Results for films with (100) faces: band gap and ionisation energy

This brief records the band gap and ionisation energy calculated for 8 films with (100) faces. All values came from LDA calculations run in Quantum ESPRESSO 7.5.

```
crystal,crystal structure,film,band gap (eV),ionisation energy (eV)
Si2GeSn(100),Pmma,"8.0 Å, H-capped",0.396,4.5
SnPb4Se5(100),I4/mmm,4.3 Å,1.259,4.9
Hf3Ti2O10(100),–,"9 Å, Ti at the surface",1.547,6.1
HfTiO4(100),P-42_1m,7.0 Å,2.645,7.9
SiGeO4(100),P-42_1m,8.5 Å,3.102,8.7
RbGaBrF3(100),–,"7 Å, Br at the surface",4.044,7.2
RbGaClF3(100),–,"7 Å, Cl at the surface",4.937,8.2
RbGaF4(100),–,"7 Å, F at the surface",5.384,8.9
```

- RbGaF4(100) had the largest band gap, at 5.384 eV, and Si2GeSn(100) the smallest, at 0.396 eV.
- Crystals with a higher ionisation energy mostly had a larger band gap as well.
- HfTiO4(100) and RbGaBrF3(100) went against this tendency. HfTiO4(100) had the higher ionisation energy (7.9 eV against 7.2 eV), yet its band gap (2.645 eV) was smaller than that of RbGaBrF3(100) (4.044 eV).
- The mean band gap was 4.788 eV for the 3 crystals that contain gallium and 1.790 eV for all other entries.